A table of crystals that contain tin with their mean nearest-neighbour distance, density and density of states near the Fermi level

For 12 crystals that contain tin, the mean nearest-neighbour distance, density and density of states near the Fermi level were calculated with LDA, using VASP 6.6.1, and are collected in the table that follows. The mean atomic mass in the table is not a result of the calculations. It follows directly from the chemical formula. It should be borne in mind that calculations of this kind do not show whether all of these crystals can be made. Some of them exist only on paper.

```json
[
  {"crystal": "Fe4Si3Sn (R3)", "mean nearest-neighbour distance (Å)": 2.308, "density (g/cm³)": 7.6, "DOS within 0.2 eV of the Fermi level (states/eV per atom)": 1.0, "mean atomic mass (u)": 53.29},
  {"crystal": "Si2GeSn (Pmma)", "mean nearest-neighbour distance (Å)": 2.438, "density (g/cm³)": 4.4, "DOS within 0.2 eV of the Fermi level (states/eV per atom)": 0.1, "mean atomic mass (u)": 61.88},
  {"crystal": "SiGe2Sn (R3m)", "mean nearest-neighbour distance (Å)": 2.458, "density (g/cm³)": 5.0, "DOS within 0.2 eV of the Fermi level (states/eV per atom)": 0.1, "mean atomic mass (u)": 73.01},
  {"crystal": "SiGe2Sn (P2)", "mean nearest-neighbour distance (Å)": 2.609, "density (g/cm³)": 6.3, "DOS within 0.2 eV of the Fermi level (states/eV per atom)": 0.4, "mean atomic mass (u)": 73.01},
  {"crystal": "MoSnTeS3 (P3m1)", "mean nearest-neighbour distance (Å)": 2.591, "density (g/cm³)": 5.8, "DOS within 0.2 eV of the Fermi level (states/eV per atom)": 0.4, "mean atomic mass (u)": 73.07},
  {"crystal": "SnSeS (P6_3mc)", "mean nearest-neighbour distance (Å)": 2.692, "density (g/cm³)": 5.7, "DOS within 0.2 eV of the Fermi level (states/eV per atom)": 0.4, "mean atomic mass (u)": 76.58},
  {"crystal": "ScNbCo2Sn2 (R3m)", "mean nearest-neighbour distance (Å)": 2.534, "density (g/cm³)": 7.8, "DOS within 0.2 eV of the Fermi level (states/eV per atom)": 1.1, "mean atomic mass (u)": 82.19},
  {"crystal": "Cd3Sn2TeSe4 (I4mm)", "mean nearest-neighbour distance (Å)": 2.806, "density (g/cm³)": 7.0, "DOS within 0.2 eV of the Fermi level (states/eV per atom)": 0.2, "mean atomic mass (u)": 101.81},
  {"crystal": "SnTeSe (P6_3mc)", "mean nearest-neighbour distance (Å)": 2.904, "density (g/cm³)": 6.8, "DOS within 0.2 eV of the Fermi level (states/eV per atom)": 0.6, "mean atomic mass (u)": 108.43},
  {"crystal": "LiInAuSn (F-43m)", "mean nearest-neighbour distance (Å)": 2.933, "density (g/cm³)": 9.4, "DOS within 0.2 eV of the Fermi level (states/eV per atom)": 0.4, "mean atomic mass (u)": 109.36},
  {"crystal": "Pd3Sn (P-6m2)", "mean nearest-neighbour distance (Å)": 2.690, "density (g/cm³)": 11.2, "DOS within 0.2 eV of the Fermi level (states/eV per atom)": 0.7, "mean atomic mass (u)": 109.49},
  {"crystal": "AuSn2 (fluorite)", "mean nearest-neighbour distance (Å)": 2.870, "density (g/cm³)": 9.9, "DOS within 0.2 eV of the Fermi level (states/eV per atom)": 0.5, "mean atomic mass (u)": 144.80}
]
```

A general tendency may be observed here: the higher the mean atomic mass, the larger, as a rule, the mean nearest-neighbour distance. Consider, as a counterexample, ScNbCo2Sn2 and SiGe2Sn (P2). The mean atomic mass is 82.19 u for ScNbCo2Sn2 and 73.01 u for SiGe2Sn (P2), whereas the mean nearest-neighbour distance is 2.534 Å and 2.609 Å, so the mean nearest-neighbour distance of ScNbCo2Sn2 is smaller despite its higher mean atomic mass. The mean nearest-neighbour distance is largest for LiInAuSn, which reaches 2.933 Å, and smallest for Fe4Si3Sn, which has 2.308 Å.